Below are 10 films that contain tungsten. For each, the surface energy, work function and density of states near the Fermi level are given. The values come from PBE calculations in PySCF 2.15.1.

| crystal | crystal structure | film | surface energy (J/m²) | work function (eV) | DOS within 0.2 eV of the Fermi level (states/eV per atom) |
|---|---|---|---|---|---|
| WMo(100) | Cmmm | 7.9 Å | 3.73 | 3.80 | 1.3 |
| WMo3(110) | P4/mmm | 6.7 Å | 3.07 | 4.90 | 0.9 |
| TaW(110) | CsCl type | 6.9 Å | 3.03 | 4.92 | 0.9 |
| NbW(010) | Cmmm | 9.1 Å | 2.63 | 4.71 | 0.9 |
| IrW(001) | Pmma | 4.9 Å | 2.54 | 5.23 | 1.0 |
| WP(100) | Pnma | 5.8 Å | 2.25 | 5.18 | 0.5 |
| WMoSi4(110) | P4/mmm | 4.6 Å | 2.20 | 4.50 | 0.7 |
| WSiGe(010) | Cmcm | 8.1 Å | 1.76 | 4.22 | 0.6 |
| WGe2(001) | I4/mmm | 12.4 Å | 1.45 | 4.30 | 0.7 |
| WP2(010) | Cmc2_1 | 11.2 Å | 1.43 | 4.97 | 0.4 |

Of all entries, WMo(100) has the highest surface energy: 3.73 J/m². At the other end is WP2(010), with 1.43 J/m². In most cases a higher density of states near the Fermi level goes with a higher surface energy. This is a tendency, not a law. Not every pair fits. For WGe2(001) the density of states near the Fermi level is 0.7 states/eV per atom and the surface energy is 1.45 J/m². For WP(100) they are 0.5 states/eV per atom and 2.25 J/m². The surface energy of WGe2(001) is lower, although its density of states near the Fermi level is higher. The tendency also fails for IrW(001) compared with WMo3(110). IrW(001) has the higher density of states near the Fermi level (1.0 states/eV per atom against 0.9 states/eV per atom). Its surface energy is nevertheless lower (2.54 J/m² against 3.07 J/m²). For the 3 crystals that contain molybdenum, the surface energy averages 3.00 J/m². The remaining crystals average 2.16 J/m².